**Table of minimum optical phonon frequency, volume per atom and minimum direct gap for crystals that contain indium**

The table lists the minimum optical phonon frequency, volume per atom and minimum direct gap of 7 crystals that contain indium. All values were calculated with r2SCAN in the unnamed code.

<table>
<tr><th>crystal</th><th>min. optical phonon at Γ (cm⁻¹)</th><th>volume per atom (Å³)</th><th>minimum direct gap (eV)</th></tr>
<tr><td>AlIn2As3 (Imm2)</td><td>57</td><td>26.425</td><td>0.8</td></tr>
<tr><td>GaIn3N4 (P3m1)</td><td>66</td><td>14.535</td><td>0.3</td></tr>
<tr><td>AlIn3P4 (P-43m)</td><td>70</td><td>24.309</td><td>1.7</td></tr>
<tr><td>AlIn2P3 (Imm2)</td><td>72</td><td>23.839</td><td>1.8</td></tr>
<tr><td>Al3InAs4 (P-43m)</td><td>76</td><td>24.135</td><td>1.9</td></tr>
<tr><td>AlGa4InN6 (Cmmm)</td><td>122</td><td>9.826</td><td>1.9</td></tr>
<tr><td>In2O3 (R-3c)</td><td>128</td><td>12.752</td><td>1.8</td></tr>
</table>

The minimum optical phonon frequency is highest for In2O3 (128 cm⁻¹) and lowest for AlIn2As3 (57 cm⁻¹). Crystals with a larger minimum direct gap mostly have a higher minimum optical phonon frequency. Al3InAs4 is an exception. Its minimum direct gap is larger than that of In2O3 (1.9 eV against 1.8 eV). But its minimum optical phonon frequency is lower: 76 cm⁻¹ against 128 cm⁻¹.